### The volume per atom and density of crystals of space group R-3m that contain boron

For 19 crystals of space group R-3m that contain boron, the volume per atom and density were calculated with PBE in the unnamed code, and the results are collected in the following table. The mean atomic mass given in the table is not a result of the calculations but follows directly from the formula.

| crystal | volume per atom (Å³) | density (g/cm³) | mean atomic mass (u) |
|---|---|---|---|
| Zr7B | 22.3 | 6.04 | 81 |
| Re2B3 | 9.5 | 14.16 | 81 |
| In3B2 | 18.1 | 6.71 | 73 |
| YB | 19.1 | 4.34 | 50 |
| ZrB3Se2 | 17.6 | 4.42 | 47 |
| InB2 | 14.3 | 5.29 | 45 |
| HfB4 | 11.6 | 6.38 | 44 |
| BAs | 13.7 | 5.21 | 43 |
| CsB3H2 | 13.3 | 3.48 | 28 |
| B2P3 | 12.9 | 2.96 | 23 |
| LiAl5B | 15.3 | 2.36 | 22 |
| BP | 12.7 | 2.72 | 21 |
| Al2BN | 12.0 | 2.73 | 20 |
| SiB5 | 9.9 | 2.30 | 14 |
| NaB6 | 7.5 | 2.78 | 13 |
| B4N3 | 6.9 | 2.91 | 12 |
| B5C2 | 8.5 | 2.18 | 11 |
| B3C | 8.4 | 2.19 | 11 |
| B6C | 7.8 | 2.34 | 11 |

The values of the volume per atom extend from 6.9 Å³, obtained for B4N3, up to 22.3 Å³, obtained for Zr7B. As a rule, though not without exceptions, the crystals with the higher mean atomic masses are also those with the larger volumes per atom. Comparison of Re2B3 with LiAl5B shows a departure from this pattern. The mean atomic mass of Re2B3 is higher (81 u compared with 22 u), whereas its volume per atom is smaller (9.5 Å³ compared with 15.3 Å³). When the 3 crystals that contain carbon are taken separately, their volumes per atom average 8.2 Å³. The other crystals average 13.5 Å³.